Computed minimum optical phonon frequency and bulk modulus of crystals that contain zirconium

Here are the minimum optical phonon frequency and bulk modulus for 7 crystals that contain zirconium. All values were calculated with LDA, using CP2K.

```
crystal,structure,min. optical phonon at Γ (cm⁻¹),bulk modulus (GPa)
ZrGeO4,Cmmm,118,231
ZrTiCo2P2,P-4m2,174,203
ZrTiCo2As2,P-4m2,144,184
ZrTiCo2Sb2,P-4m2,109,161
ZrTiCo2Bi2,P-4m2,71,144
Zr2TiSnS8,P2/m,-90,47
ZrSnSe4,P2/m,38,38
```

The bulk modulus ranges from 38 GPa for ZrSnSe4 to 231 GPa for ZrGeO4. Crystals with a higher minimum optical phonon frequency mostly have a higher bulk modulus as well.

Compare ZrTiCo2P2 and ZrGeO4: the minimum optical phonon frequency is higher for ZrTiCo2P2 (174 cm⁻¹, against 118 cm⁻¹), but the bulk modulus is lower (203 GPa, against 231 GPa). In the series ZrTiCo2P2 203 GPa, ZrTiCo2As2 184 GPa, ZrTiCo2Sb2 161 GPa, ZrTiCo2Bi2 144 GPa, only one element changes, moving down a group of the periodic table, and the bulk modulus falls at every step. On average, the bulk modulus is 173 GPa for the 4 crystals that contain cobalt and 105 GPa for the remaining ones. A negative entry in the phonon frequencies is not an error. It marks an imaginary frequency, which means this form of the structure is not stable.